Worked example: densities of states near the Fermi level of crystals that contain niobium

This table gives calculated values of densities of states near the Fermi level for 13 crystals that contain niobium. The calculations were done with PBE in CP2K. Before these calculations, the crystal structures were relaxed with a different method, PBE+D3(BJ). The mean atomic mass in the table is not a result of the calculations. It follows directly from the chemical formula.

```
crystal     structure  DOS within 0.2 eV of the Fermi level (states/eV per atom)  mean atomic mass (u)
NbSbF8           C2/m                                                       0.26                  36.7
LiNbNCl         P-6m2                                                       0.54                  37.3
ScNbPS2           R3m                                                       0.45                  46.6
NbS2         P6_3/mmc                                                       0.84                  52.3
TiNbTeS3         P3m1                                                       0.72                  60.8
NbSeS          P6_3mc                                                       0.91                  68.0
NbSeS             R3m                                                       0.89                  68.0
Nb2Se3S          P3m1                                                       0.91                  75.8
NbWTeS3          P3m1                                                       0.47                  83.4
NbMoSe4         P-6m2                                                       0.46                  84.1
NbSbSe4         P-6m2                                                       0.71                  88.4
NbPtTe2Se2         Pm                                                       0.57                 116.9
NbSbTe4         P-6m2                                                       0.74                 120.8
```

NbSbF8 and LiNbNCl have nearly the same mean atomic mass (36.7 u and 37.3 u), but their density of states near the Fermi level differs clearly: 0.26 states/eV per atom against 0.54 states/eV per atom. Sorting the table by mean atomic mass does not put the density of states near the Fermi level into any recognisable order. A calculation like this says nothing about whether all of these crystals can be made. Some exist only on paper.